Calculated elastic constant C11 and Young's modulus for crystals that contain tin

The numbers below are calculated, not measured: elastic constant C11 and Young's modulus for 10 crystals that contain tin, obtained with MACE-MPA-0 in MACE.

```
crystal                C11 (GPa)  Young's modulus (GPa)
MgSnN2 (P-6m2)             164.9                  143.2
Mg4SiSnO8 (F-43m)          238.2                  206.8
Li4ZnAg2Sn (R3m)            84.7                   53.1
In2Ni3Sn (P6/mmm)          185.2                  131.1
LuAuSn (half-Heusler)      141.3                  107.5
Sn4Se3S (Pm-3m)            112.7                   53.1
Ni6Cu2AuSn3 (P-3m1)        240.8                   76.8
CaCu2SnSe4 (I-4)            57.3                   27.1
Ba2GeSnO6 (P4/mmm)         234.5                  218.8
In7Cu4Sn (P-43m)            84.4                   52.6
```

On the whole, elastic constant C11 and Young's modulus rise together here. Where the elastic constant C11 is higher, the Young's modulus is usually higher as well. Ni6Cu2AuSn3 and MgSnN2 go against the trend. The elastic constant C11 is higher for Ni6Cu2AuSn3 (240.8 GPa versus 164.9 GPa), but the Young's modulus of Ni6Cu2AuSn3 (76.8 GPa) is lower than that of MgSnN2 (143.2 GPa). Although Mg4SiSnO8 and Ni6Cu2AuSn3 nearly match in elastic constant C11 (238.2 GPa, 240.8 GPa), their Young's modulus values of 206.8 GPa and 76.8 GPa are clearly apart. The Young's modulus ranges from 27.1 GPa for CaCu2SnSe4 up to 218.8 GPa for Ba2GeSnO6. The 3 crystals that contain copper have a mean Young's modulus of 52.2 GPa, and the rest have a mean of 130.5 GPa.